With VASP, the ionisation energy, minimum direct gap and electron affinity were computed at the HSE06 level for 6 sheets that contain indium, which are collected in the following table. The crystal structures used here had been relaxed beforehand with PBE.

| crystal | ionisation energy (eV) | minimum direct gap (eV) | electron affinity (eV) |
|---|---|---|---|
| GaInS2 | 6.87 | 2.83 | 4.09 |
| InI | 5.28 | 2.79 | 2.49 |
| InBr | 5.47 | 3.11 | 2.38 |
| LiInCl4 | 9.06 | 4.93 | 4.17 |
| InBi3Te3Se3 | 6.07 | 1.57 | 4.72 |
| Ga2In2TeS3 | 6.03 | 1.95 | 4.08 |

The ionisation energy ranges from 5.28 eV for InI to 9.06 eV for LiInCl4. Crystals with a higher ionisation energy tend to have a larger electron affinity as well. One deviation is found for GaInS2 and InBi3Te3Se3. The ionisation energy is 6.87 eV for GaInS2 and 6.07 eV for InBi3Te3Se3, while the electron affinity is 4.09 eV and 4.72 eV, so the electron affinity of GaInS2 is smaller despite its higher ionisation energy.